The table lists the net spin moment per atom and surface energy of 13 films that contain nickel, calculated with r2SCAN in the unnamed plane-wave code.

| crystal | crystal structure | film | net moment per atom (μB) | surface energy (J/m²) |
|---|---|---|---|---|
| Ni4PdPt2(11-20) | R3m | 5.3 Å | 0.7 | 2.06 |
| InNi3(0001) | P6_3/mmc | 4.2 Å | 0.4 | 1.50 |
| NiMoO4(110) | Cmcm | 9.4 Å | 0.3 | 2.27 |
| Fe6Co5Ni(010) | Cmmm | 5.9 Å | 2.3 | 2.62 |
| Co3Ni2Pt(001) | I4_1/amd | 15.8 Å | 1.3 | 2.56 |
| FeCo8Ni3(10-10) | P-31m | 7.4 Å | 1.7 | 2.61 |
| NbNiO4(001) | P2/c | 5.0 Å | 0.2 | 1.12 |
| FeNi3(311) | Cu3Au type | 5.3 Å | 1.4 | 2.71 |
| FeNi(110) | P4/mmm | 3.5 Å | 2.0 | 2.52 |
| MnAl2Ni(110) | P4/mmm | 4.0 Å | 1.0 | 1.71 |
| MnNi3(311) | Cu3Au type | 5.3 Å | 1.6 | 2.53 |
| NiWO4(010) | P2/c | 11.2 Å | 0.3 | 1.11 |
| Ni2Cu7(10-10) | P-31m | 3.7 Å | 0.1 | 2.03 |

Of all entries, Fe6Co5Ni(010) has the largest net spin moment per atom, 2.3 μB, and Ni2Cu7(10-10) the smallest, 0.1 μB. Crystals with a larger net spin moment per atom mostly have a higher surface energy as well, though not without exception. FeNi(110) has a larger net spin moment per atom than FeNi3(311) (2.0 μB against 1.4 μB), yet its surface energy is lower: 2.52 J/m² against 2.71 J/m². Likewise, MnAl2Ni(110) has a larger net spin moment per atom than NiMoO4(110), with 1.0 μB against 0.3 μB, and yet the surface energy of MnAl2Ni(110), at 1.71 J/m², is lower than the value of 2.27 J/m² for NiMoO4(110). The mean net spin moment per atom is 1.8 μB among the 4 crystals that contain iron and 0.7 μB among the others.